Mean nearest-neighbour distance and band gap across sheets that contain gallium

The table below lists the mean nearest-neighbour distance and band gap of 9 sheets that contain gallium, calculated with PBE+D3(BJ) in GPAW 26.7.0.

```
crystal                            form  mean nearest-neighbour distance (Å)  band gap (eV)
GaInTe2         turned 180°, Te over Ga                                 2.69          0.824
AlGaTe2                        3 layers                                 2.58          0.943
Ga2TeSe   turned 180°, Se over a hollow                                 2.52          0.905
GaInSeS          turned 180°, S over Se                                 2.51          1.358
Ga3TeSe2                   single layer                                 2.50          1.796
Ga4TeSe3                       2 layers                                 2.49          1.250
Ga6TeSe5                   single layer                                 2.48          1.768
GaSBr                      single layer                                 2.47          1.410
GaAuS2                         2 layers                                 2.36          0.000
```

The band gap ranges from 0.000 eV for GaAuS2 up to 1.796 eV for Ga3TeSe2. No clear link between the mean nearest-neighbour distance and the band gap shows up in these results. On average, the band gap comes to 1.415 eV for the 5 crystals that contain selenium and to 0.794 eV for the remaining ones.